Each row is one of 12 films that contain bismuth, and the columns give its ionisation energy, surface energy and band gap as calculated with PBEsol using SIESTA.

```
crystal,crystal structure,film,ionisation energy (eV),surface energy (J/m²),band gap (eV)
GaBi(110),zinc blende,9.0 Å,3.91,0.43,0.154
GaInBiSb(11-20),R3m,9.1 Å,4.24,0.38,0.478
SrMg2Bi2(11-20),P-3m1,7.2 Å,3.93,0.68,0.548
CaMg2Bi2(0001),P-3m1,22.8 Å,3.36,0.63,0.559
GaIn2BiSb2(010),Imm2,4.6 Å,4.42,0.40,0.654
GaInBiAs(11-20),P3m1,8.7 Å,4.49,0.39,0.729
LaNiBi(110),half-Heusler,4.7 Å,3.15,1.05,0.838
CdBiS2Cl(001),Pnma,6.3 Å,5.33,0.60,1.032
Li2NbBiO6(11-20),R-3,5.2 Å,6.68,0.93,1.127
Al2BiAs(11-20),R3m,4.3 Å,4.94,0.48,1.541
Bi2O3(010),P2_1/c,12.1 Å,4.95,0.52,1.857
BiVO4(110),I4_1/amd,7.7 Å,7.40,0.62,2.251
```

Start with the extremes: the band gap is largest for BiVO4(110), at 2.251 eV, and smallest for GaBi(110), at 0.154 eV. In most cases a crystal with a higher ionisation energy than another also has a larger band gap.

LaNiBi(110) and GaInBiSb(11-20) break the rule: GaInBiSb(11-20) has a higher ionisation energy (4.24 eV against 3.15 eV) and still a smaller band gap (0.478 eV against 0.838 eV). Averaged over the 3 crystals that contain oxygen, the band gap is 1.745 eV. The remaining crystals average 0.726 eV.